For 15 crystals that contain lithium, the following table gives the maximum zone-centre phonon frequency without LO shift, minimum optical phonon frequency and elastic constant C11. These values come from calculations with PBEsol, carried out in the unnamed plane-wave code.

\begin{tabular}{lrrrr}
\hline
crystal & structure & max. phonon at Γ, no LO shift (cm⁻¹) & min. optical phonon at Γ (cm⁻¹) & C11 (GPa) \\
\hline
LiAl3 & Cu3Au type & 367.64 & 214 & 127.38 \\
Li2NbSbO6 & R-3 & 823.39 & 123 & 271.33 \\
LiScAuSn & F-43m & 340.38 & 111 & 81.64 \\
LiCu2 & CdI2 type & 403.62 & 88 & 184.61 \\
Li6ZnAg & R-3m & 370.48 & 69 & 44.40 \\
LiAlCd2Se4 & I-42m & 351.98 & 52 & 58.73 \\
LiAl2AgSe4 & I-4 & 362.56 & 44 & 65.73 \\
Li2HgSiSe4 & I-42m & 434.33 & 39 & 55.45 \\
LiAl2AgTe4 & I-4 & 328.52 & 37 & 52.05 \\
Li2AuP & P6\_3/mmc & 438.35 & 29 & 156.34 \\
Li3BiTe3 & R3c & 358.95 & 26 & 35.69 \\
Li2WSiO6 & P4/m & 931.78 & -190 & 332.27 \\
LiNbO3 & R-3c & 871.99 & -201 & 281.23 \\
Li2WSnO6 & P4/m & 862.36 & -201 & 227.46 \\
Li2ZrWO6 & P4/m & 873.62 & -257 & 215.49 \\
\hline
\end{tabular}

Crystals with a higher maximum zone-centre phonon frequency without LO shift tend to have a higher elastic constant C11 as well, although this is a tendency rather than a strict rule. Li6ZnAg and LiScAuSn run against this tendency. Li6ZnAg has the higher maximum zone-centre phonon frequency without LO shift (370.48 cm⁻¹ against 340.38 cm⁻¹), while its elastic constant C11 of 44.40 GPa is lower than the 81.64 GPa of LiScAuSn. Another case runs against the tendency too. The maximum zone-centre phonon frequency without LO shift of Li2HgSiSe4 is higher than that of LiAl3, 434.33 cm⁻¹ as against 367.64 cm⁻¹, but Li2HgSiSe4 shows a lower elastic constant C11, 55.45 GPa as opposed to 127.38 GPa. Grouping the table in two, the 5 crystals that contain oxygen reach a mean elastic constant C11 of 265.56 GPa, and the other crystals one of 86.20 GPa. The two ends of the table in elastic constant C11 are Li2WSiO6, with 332.27 GPa, and Li3BiTe3, with 35.69 GPa, the former having the highest elastic constant C11 and the latter the lowest elastic constant C11.

Negative entries in this table of phonon frequencies stand for imaginary frequencies, and their presence shows that the structure is not stable in this form. Calculations of this kind do not show whether all of these crystals can actually be made, and some of them exist only on paper.